The following table summarizes the minimum direct gaps of 9 crystals of three elements, as calculated with GPAW at the TASK level. Prior to these calculations, all structures were relaxed at the PBEsol level. No calculation is involved in the mean atomic mass, which is fixed by the formula of each compound.

| crystal | mean atomic mass (u) | minimum direct gap (eV) |
|---|---|---|
| Ba4As2O (I4/mmm) | 102.2 | 1.728 |
| Ba2PbO4 (I4/mmm) | 78.0 | 2.592 |
| KZnSb (P6_3/mmc) | 75.4 | 1.586 |
| AlInAs2 (P-4m2) | 72.9 | 1.993 |
| MgZnSe2 (P3m1) | 61.9 | 3.433 |
| YInN2 (R-3m) | 57.9 | 3.036 |
| LiTaO3 (R3c) | 47.2 | 4.838 |
| ZrTiO4 (I-4m2) | 33.8 | 3.352 |
| Mg3CdO4 (Pm-3m) | 31.2 | 5.136 |

Of all entries, Mg3CdO4 shows the largest minimum direct gap (5.136 eV) and KZnSb the smallest (1.586 eV). A higher mean atomic mass is generally accompanied by a smaller minimum direct gap, although the trend is not strict. This tendency does not hold for Ba4As2O and KZnSb. Although Ba4As2O has the higher mean atomic mass of the two (102.2 u against 75.4 u), its minimum direct gap, 1.728 eV, is larger than that of KZnSb, 1.586 eV.